**Table of formation energy, longitudinal speed of sound and maximum zone-centre phonon frequency without LO shift for crystals of space group C2/m**

Each row of the table corresponds to one of 8 crystals of space group C2/m and gives its formation energy, longitudinal speed of sound and maximum zone-centre phonon frequency without LO shift. The values were calculated with MACE-MPA-0 using MACE 0.3.16.

\begin{tabular}{lrrr}
\hline
crystal & formation energy (eV/atom) & longitudinal speed of sound (km/s) & max. phonon at Γ, no LO shift (cm⁻¹) \\
\hline
MgZn6O7 & -1.634 & 6.6 & 514.10 \\
Ti5CN4 & -1.630 & 9.9 & 631.62 \\
Hf4VCr2N7 & -1.306 & 5.7 & 534.95 \\
LaYRu4P4 & -1.039 & 5.5 & 331.29 \\
Hf2Ti3NbC6 & -0.858 & 7.9 & 690.34 \\
ZrHfCo4Si4 & -0.786 & 6.5 & 470.24 \\
Al6CuRu2 & -0.466 & 6.2 & 402.52 \\
Co3Pd2 & 0.068 & 5.4 & 206.67 \\
\hline
\end{tabular}

A higher longitudinal speed of sound mostly goes together with a higher maximum zone-centre phonon frequency without LO shift in this set, with some exceptions. One departure from this trend is ZrHfCo4Si4: its longitudinal speed of sound of 6.5 km/s is higher than that of Hf4VCr2N7 (5.7 km/s), yet its maximum zone-centre phonon frequency without LO shift, 470.24 cm⁻¹, is lower than the 534.95 cm⁻¹ of Hf4VCr2N7. The longitudinal speed of sound ranges from 5.4 km/s for Co3Pd2 up to 9.9 km/s for Ti5CN4. These results do not establish that all of the crystals can be made. Some of them exist only on paper.